### Elastic constant C11 and lattice parameter a for a set of crystals with the Heusler structure

For 16 crystals with the Heusler structure, the table shows the elastic constant C11 and lattice parameter a. These were obtained from r2SCAN calculations in GPAW 26.7.0.

```
crystal  C11 (GPa)   a (Å)
Li2TlPb       39.8  6.9956
LiSc2Rh      145.0  6.5567
LiIr2Si      463.6  5.7883
ZrAlCu2      189.4  6.2089
MnCo2Si      352.6  5.6005
LiGa2Pt      133.8  6.1119
Li2AgSn       47.6  6.4970
Sc2ZnPd      141.7  6.6325
Ca2LiIn       46.4  7.7160
MnPd2Sn      154.9  6.4021
MnGaCo2      263.2  5.6929
LiPd2Ge      144.1  6.0358
CsNa2Bi       35.9  8.2097
Li2CdSi       46.4  6.3190
LiGa2Co      156.7  5.8241
LiCo2Si      351.7  5.4337
```

The lattice parameter a and the elastic constant C11 tend to move in opposite directions. Where the lattice parameter a is larger, the elastic constant C11 is mostly lower. Sc2ZnPd and Li2CdSi go against this tendency. The lattice parameter a of Sc2ZnPd is larger, 6.6325 Å against 6.3190 Å. Yet its elastic constant C11 is higher, 141.7 GPa against 46.4 GPa. At the top of the range in elastic constant C11 stands LiIr2Si, with 463.6 GPa. At the bottom stands CsNa2Bi, with 35.9 GPa. The mean elastic constant C11 is 303.6 GPa for the 4 crystals that contain silicon. It is 124.9 GPa for the remaining crystals.